The table lists 12 elemental crystals with their density and volume per atom. All values come from LDA calculations run in CP2K.

```
crystal      density (g/cm³)  volume per atom (Å³)
Pb (C2/m)               10.3                 33.25
Br (Cmce)                4.8                 27.73
Sn (Fddd)                7.6                 25.87
Ge (P2/m)                6.8                 17.79
Ga (P2_1/m)              6.6                 17.55
Ga (Cmcm)                6.6                 17.52
Ga (C2/c)                6.6                 17.43
Mo (R-3m)               10.4                 15.27
W (bcc)                 21.0                 14.54
C (P4/mmm)               1.5                 13.23
Cu (R-3m)                9.5                 11.15
B (Pmmn)                 2.2                  8.20
```

In the table, W has the highest density. That value is 21.0 g/cm³. At the other end sits C, with 1.5 g/cm³. Does the density follow the volume per atom? In this table, not in any clear way. The density follows from two numbers. One is the mean atomic mass, in u. The other is the volume per atom, in Å³. Their ratio times 1.6605 gives g/cm³.

Measured volumes are usually a little larger than those from LDA. So densities from LDA are slightly too high.